This entry collects maximum zone-centre phonon frequency without LO shift and density of 9 crystals that contain niobium. We calculated everything with MACE-MPA-0, using MACE 0.3.16.

| crystal | max. phonon at Γ, no LO shift (cm⁻¹) | density (g/cm³) |
|---|---|---|
| HfNbSnO6 (Imm2) | 610.63 | 8.15 |
| Nb2O5 (Cmmm) | 756.62 | 4.36 |
| TaNbAl2O8 (C2/m) | 791.27 | 5.92 |
| TiNbPb2O6 (P4/mmm) | 455.02 | 8.14 |
| NbAl6Mo2 (C222) | 307.44 | 5.20 |
| TiNbN2 (Pmm2) | 554.04 | 6.76 |
| Ba2NbCoO6 (P4/mmm) | 573.40 | 6.23 |
| NbBiO4 (Cmmm) | 706.67 | 6.89 |
| NaLiNbO2 (P3m1) | 479.34 | 3.87 |

The density of HfNbSnO6 is highest in the table at 8.15 g/cm³, while that of NaLiNbO2 is lowest at 3.87 g/cm³. There is no obvious pattern linking density to maximum zone-centre phonon frequency without LO shift among these crystals. One caveat: calculations of this type can't tell whether all of these crystals can be made, and some are only on paper.